Gallium vacancies: maximum shift of a host atom, defect formation energy, outward shift of the neighbours and density of states near the Fermi level

For 11 gallium vacancies, the maximum shift of a host atom, defect formation energy, outward shift of the neighbours and density of states near the Fermi level given below were calculated at the r2SCAN level using the unnamed plane-wave code.

| crystal | crystal structure | defect | max. shift of a host atom (Å) | defect formation energy (eV) | mean outward shift of neighbours (Å) | DOS within 0.4 eV of the Fermi level (states/eV per atom) |
|---|---|---|---|---|---|---|
| ZrTi2Ga4 | I4/mmm | Ga vacancy, cell of 27 atoms | 0.070 | 2.6 | -0.06 | 0.7 |
| Ga4In2Sb5As | Pm | Ga vacancy (site 2 of 4), cell of 23 atoms | 0.308 | 2.6 | -0.18 | 0.3 |
| AlGaSbP | R3m | Ga vacancy, −2.25% biaxial strain in the (0001) plane, cell of 27 atoms | 0.500 | 2.7 | -0.17 | 0.2 |
| Ga2InAu2 | P6_3/mmc | Ga vacancy, cell of 29 atoms | 0.113 | 1.0 | 0.05 | 0.3 |
| Ga3Pt2 | P-3m1 | Ga vacancy (11-fold site), cell of 29 atoms | 0.247 | 0.2 | -0.07 | 0.2 |
| SrGa2NiPt | P4/nmm | Ga vacancy (4-fold site), cell of 29 atoms | 0.084 | 1.6 | 0.07 | 0.5 |
| NaLiGa8 | C2/m | Ga vacancy (site 4 of 4), cell of 29 atoms | 0.205 | 0.8 | -0.10 | 0.3 |
| YGa3Pt | I-4m2 | Ga vacancy (4-fold site), cell of 24 atoms | 0.595 | 0.6 | -0.59 | 0.4 |
| GaInTe2 | P4/mmm | Ga vacancy, cell of 31 atoms | 0.086 | 0.3 | 0.08 | 0.4 |
| AlGa5Ru6 | Pmmm | Ga vacancy (site 2 of 3), cell of 23 atoms | 0.076 | 3.4 | -0.03 | 0.9 |
| Ga4In2Sb3P3 | Pmm2 | Ga vacancy (next to 4 P), cell of 23 atoms | 0.573 | 3.7 | -0.28 | 0.2 |

Among the crystals listed, the Ga vacancy in GaInTe2 has the largest outward shift of the neighbours (0.08 Å) and the Ga vacancy in YGa3Pt the smallest (-0.59 Å). Maximum shift of a host atom and outward shift of the neighbours broadly run against each other in this set, with a larger maximum shift of a host atom usually matched by a smaller outward shift of the neighbours. The tendency does not hold for the Ga vacancy in GaInTe2 and the Ga vacancy in ZrTi2Ga4. Although the Ga vacancy in GaInTe2 has a larger maximum shift of a host atom (0.086 Å, against 0.070 Å for the Ga vacancy in ZrTi2Ga4), its outward shift of the neighbours of 0.08 Å is larger than the -0.06 Å of the Ga vacancy in ZrTi2Ga4.

All defects are neutral, and their energies refer to atoms exchanged with the pure elements.